The table below lists the change in volume per atom, distance to the site's neighbours and density of states near the Fermi level of 7 point defects in crystals that contain aluminium, all of which were calculated with r2SCAN in VASP 6.6.1.

```
crystal     crystal structure                      defect  change in volume (%)  mean distance to neighbours (Å)  DOS within 0.4 eV of the Fermi level (states/eV per atom)
Al3Ir                P6_3/mmc                      25% Co                -2.232                             2.61                                                      0.199
Al3CuAg                  P3m1  Pb-doped, cell of 30 atoms                 3.241                             3.08                                                      0.270
Al5Ag                    C2/m  Pd-doped, cell of 36 atoms                -0.868                             2.80                                                      0.319
Al3Ag                    Cmmm  Cu-doped, cell of 32 atoms                -1.273                             2.78                                                      0.342
ZrTiAl2Sb2               F222                    12.5% As                -1.744                             3.12                                                      0.420
Ti2AlN               P6_3/mmc                      25% Si                -1.535                             2.82                                                      0.422
Sc2Al                P6_3/mmc                    16.7% In                 1.435                             3.14                                                      1.023
```

As a rule, though not without exceptions, the crystals with a higher density of states near the Fermi level are also those with a larger distance to the site's neighbours. One pair that departs from this trend is Cu-doped Al3Ag and Pb-doped Al3CuAg. Although the density of states near the Fermi level of Cu-doped Al3Ag is higher (0.342 states/eV per atom compared with 0.270 states/eV per atom), its distance to the site's neighbours of 2.78 Å is smaller than the 3.08 Å found for Pb-doped Al3CuAg. The density of states near the Fermi level of Sc2Al with 16.7% In, 1.023 states/eV per atom, is the highest in the set, whereas that of Al3Ir with 25% Co, 0.199 states/eV per atom, is the lowest.